The rows hold 10 crystals with the antifluorite structure. Their lattice parameter a and band gap are calculated values, obtained with r2SCAN+D3(BJ) in GPAW 26.7.0. The mean atomic mass is not a calculated result. It follows from the formula.

```
crystal  a (Å)  band gap (eV)  mean atomic mass (u)
Li2O      4.58           5.76                    10
Li2Se     5.95           3.46                    31
K2S       7.32           2.85                    37
K2Te      8.10           2.67                    69
Rb2O      6.71           1.88                    62
Mg2Si     6.30           0.43                    26
Mg2Sn     6.71           0.26                    56
Zn2Si     5.80           0.00                    53
Be2Si     5.26           0.00                    15
Cd2Si     6.37           0.00                    84
```

- The lattice parameter a ranges from 4.58 Å for Li2O to 8.10 Å for K2Te.
- Sort the rows by mean atomic mass, and the lattice parameter a mostly rises along with it.
- Cd2Si breaks the tendency. With 84 u, its mean atomic mass is higher than the 37 u of K2S. Its lattice parameter a of 6.37 Å is smaller than the 7.32 Å of K2S.